The lattice parameter a and density shown for the following 10 crystals of space group Pnnm were obtained by calculation, with SCAN as the method and VASP 6.6.1 as the code. The column for mean atomic mass needs no calculation, since the formula determines it.

```
crystal  mean atomic mass (u)   a (Å)  density (g/cm³)
CaCl2                    37.0  6.2094            2.229
Cs2O                     93.9  6.3141            4.784
InS                      73.4  4.7799            4.903
FeB4                     19.8  4.4995            4.658
CdCl2                    61.1  6.0263            4.122
OsSe2                   116.1  4.8380           10.606
RuSb2                   114.9  5.9389            9.028
SrCl2                    52.8  6.6173            2.646
MgCl2                    31.7  5.7496            2.478
FeSe2                    71.3  4.7626            7.217
```

In most cases, a crystal whose mean atomic mass is higher also has a higher density. One exception is CaCl2. Its mean atomic mass of 37.0 u is higher than the 19.8 u of FeB4, but its density, 2.229 g/cm³, is lower than that of FeB4, 4.658 g/cm³. Density is mean atomic mass divided by volume per atom. For CaCl2, the volume per atom is 27.6 Å³ against 7.1 Å³ for FeB4, and this difference is large enough to make CaCl2 less dense despite its heavier atoms. At 10.606 g/cm³, the density of OsSe2 is the highest in the set. At the other end is CaCl2, with 2.229 g/cm³.